# Mean nearest-neighbour distance and band gap of single layers

For 13 single layers, the mean nearest-neighbour distance and band gap were calculated with LDA, using CP2K, and the results are collected in the following table.

```
crystal      mean nearest-neighbour distance (Å)  band gap (eV)
BiSb3Te5Se                                 2.947           0.73
Sc3BiTe4Se2                                2.786           0.54
SnTeSe                                     2.779           0.00
GeSn2Te4Se2                                2.731           0.00
ScAsTeSe2                                  2.690           1.24
Sn3TeSeS4                                  2.596           0.91
Ga2TeSeS                                   2.518           0.00
ZnSiSe3                                    2.440           0.00
Ge                                         2.290           0.00
MnFePBr                                    2.281           0.00
Si2AsP                                     2.281           1.76
CdSn3O4                                    2.150           1.44
ZrTiSeS2O3                                 1.976           0.45
```

No clear relation between the mean nearest-neighbour distance and the band gap is evident in this table. With a mean nearest-neighbour distance of 2.290 Å, Ge closely matches Si2AsP (2.281 Å), but the band gap of Ge, 0.00 eV, is clearly distinct from the 1.76 eV of Si2AsP.